Calculated defect formation energy and maximum shift of a host atom of point defects in crystals that contain niobium

The table below lists the calculated defect formation energy and maximum shift of a host atom of 10 point defects in crystals that contain niobium, obtained with SevenNet-0+D3(BJ) in SevenNet.

| crystal | crystal structure | defect | defect formation energy (eV) | max. shift of a host atom (Å) |
|---|---|---|---|---|
| YNbO4 | C2/c | Y vacancy, cell of 23 atoms | 14.8 | 0.254 |
| LiTaNbAgO6 | C2 | Nb interstitial, cell of 31 atoms | 0.7 | 0.362 |
| NaLiNb2O6 | R3 | H interstitial, cell of 41 atoms | −0.3 | 0.263 |
| Nb2O5 | C2/c | Nb vacancy, cell of 27 atoms | 7.4 | 0.628 |
| LaScNb2O8 | I-4 | Cu interstitial, cell of 25 atoms | 3.5 | 0.167 |
| NbAlO4 | P2_12_12 | O vacancy (next to 1 Al and 2 Nb), cell of 23 atoms | 5.1 | 0.237 |
| NbPO5 | P4/nmm | O vacancy (next to 1 P), cell of 27 atoms | 5.0 | 0.385 |
| Nb2VN3 | Pmn2_1 | N vacancy (next to 4 Nb and 2 V), cell of 23 atoms | 2.9 | 0.098 |
| K2TaNbO6 | Pmm2 | O vacancy (site 4 of 5), cell of 29 atoms | 5.0 | 0.215 |
| LiNbO3 | R-3 | Nb interstitial, cell of 41 atoms | 1.0 | 0.541 |

Within this table, the defect formation energy and the maximum shift of a host atom show no clear relation to each other. Here the defects carry no charge, and their energies assume that atoms are exchanged with the pure elements.